The table collects LDA results from VASP for the volume per atom and density of 11 crystals of space group Fm-3m. Only the mean atomic mass derives from the formula itself, not from the calculations.

| crystal | mean atomic mass (u) | volume per atom (Å³) | density (g/cm³) |
|---|---|---|---|
| CaMg3 | 28.25 | 24.06 | 1.95 |
| Rb3Sr | 86.01 | 68.85 | 2.07 |
| SrCa3 | 51.96 | 39.49 | 2.19 |
| YMg3 | 40.46 | 22.70 | 2.96 |
| Sr3Mg | 71.79 | 38.88 | 3.07 |
| Y3Mg | 72.76 | 27.30 | 4.42 |
| GaP3 | 40.66 | 14.66 | 4.61 |
| GaAs3 | 73.62 | 17.74 | 6.89 |
| In3As | 104.85 | 22.87 | 7.61 |
| MgRe3 | 145.73 | 14.41 | 16.79 |
| Pt3Ir | 194.37 | 14.83 | 21.76 |

The largest volume per atom belongs to Rb3Sr, with 68.85 Å³. At the other end, the volume per atom of MgRe3 is smallest, with 14.41 Å³. A higher density largely goes together with a smaller volume per atom, though not for every pair of crystals. The tendency does not hold for SrCa3 and CaMg3. With a density of 2.19 g/cm³, SrCa3 exceeds CaMg3 (1.95 g/cm³) in this respect, but its volume per atom of 39.49 Å³ is larger than that of CaMg3, which is 24.06 Å³. Although SrCa3 has the larger volume per atom, it is the denser of the two because its atoms are heavier on average, with a mean atomic mass of 51.96 u against 28.25 u for CaMg3. Since density is the mean atomic mass divided by the volume per atom, this difference in mass accounts for the result. Another exception involves Y3Mg and YMg3. The density of Y3Mg is higher, at 4.42 g/cm³ compared with 2.96 g/cm³, but its volume per atom of 27.30 Å³ is larger than the 22.70 Å³ of YMg3. The heavier atoms of Y3Mg explain why it exceeds YMg3 in density even though its volume per atom is larger. Its mean atomic mass is 72.76 u, compared with 40.46 u for YMg3, and density is this mass divided by the volume per atom. For the 3 crystals that contain strontium, we find a mean volume per atom of 49.07 Å³. The remaining crystals average 19.82 Å³.